This table holds calculated values for 11 single layers. It gives their band gap, ionisation energy and electron affinity. r2SCAN in GPAW was used. The crystal structures were relaxed beforehand with a different method, PBEsol.

```
crystal      band gap (eV)  ionisation energy (eV)  electron affinity (eV)
ZnO                   1.14                     4.2                    3.07
PtTe2                 0.88                     4.9                    4.06
HfSe2                 0.83                     5.8                    4.95
SnO                   3.42                     5.8                    2.37
ZrSe2                 0.70                     5.9                    5.15
Mo3Se2S4              1.82                     5.9                    4.06
ZrSn2Se6              0.63                     6.2                    5.55
IrRuCl6               0.45                     6.2                    5.78
Hf2Sn2Se5S3           1.16                     6.3                    5.10
Hf2TiS6               0.82                     6.4                    5.59
CdI2                  2.97                     6.6                    3.64
```

The electron affinity and the band gap tend to move in opposite directions. A larger electron affinity mostly goes with a smaller band gap. Mo3Se2S4 is an exception. Its electron affinity is larger than that of ZnO (4.06 eV against 3.07 eV). But its band gap is larger: 1.82 eV against 1.14 eV. Mean electron affinity of the 3 crystals that contain hafnium: 5.21 eV. Mean electron affinity of the others: 4.21 eV. The electron affinity is largest for IrRuCl6 (5.78 eV) and smallest for SnO (2.37 eV).